## Crystals of space group R-3m that contain selenium: elastic constant C44 and density

Below are calculated values of elastic constant C44 and density for 11 crystals of space group R-3m that contain selenium. The calculations used SevenNet-l3i5 in SevenNet.

```
crystal,C44 (GPa),density (g/cm³)
Sn2Te3Se,6.0,5.728
AlCuSe2,6.6,4.582
MgZnSe2,9.4,5.087
Li6SeC,10.8,2.338
GeSb2Te2Se2,12.3,6.202
KInSe2,14.7,4.595
BaNiSe2,20.7,5.975
Rh3Ge2Se2,27.0,8.538
Eu2TeSe,28.5,6.536
Sn2SeO3,38.1,5.760
Rh3Si2Se2,38.6,8.021
```

Rh3Ge2Se2 has the highest density in the table, at 8.538 g/cm³. Li6SeC has the lowest, at 2.338 g/cm³. The elastic constant C44 and the density tend to rise together. Some crystals do not follow this. Li6SeC and Sn2Te3Se do not fit the tendency. The elastic constant C44 is 10.8 GPa for Li6SeC and 6.0 GPa for Sn2Te3Se. The density is 2.338 g/cm³ for Li6SeC and 5.728 g/cm³ for Sn2Te3Se, so the density of Li6SeC is lower.